Using Quantum ESPRESSO 7.5, we computed the change in volume per atom and distance to the site's neighbours of 9 point defects in crystals that contain silicon at the PBE level. The results are listed in the table.

| crystal | crystal structure | defect | change in volume (%) | mean distance to neighbours (Å) |
|---|---|---|---|---|
| Si5Ge3Sn2 | R3m | 20% Mn | -12.6 | 2.3662 |
| SiGe4 | I-4m2 | 12.5% Al | 1.1 | 2.5154 |
| TaSiC2 | P3m1 | In-doped, +1.5% biaxial strain in the (0001) plane, cell of 32 atoms | 0.6 | 2.2114 |
| WMoSi2Ge2 | Amm2 | 16.7% Hf | 1.4 | 2.7309 |
| TiSiGe | F222 | 8.33% Nb | 0.2 | 2.7591 |
| Si4GeC3 | P-43m | 12.5% N | -2.8 | 1.9536 |
| HfPtSi | half-Heusler | 25% Co | -3.5 | 2.5197 |
| Si4Ge | R-3m | 12.5% As | 2.3 | 2.4847 |
| Hf2SiGeO8 | I-4 | In-doped, cell of 24 atoms | 1.8 | 2.2964 |

Of all entries, the distance to the site's neighbours is largest for TiSiGe with 8.33% Nb, at 2.7591 Å, and smallest for Si4GeC3 with 12.5% N, at 1.9536 Å. Across the crystals listed, the change in volume per atom gives no reliable indication of the distance to the site's neighbours.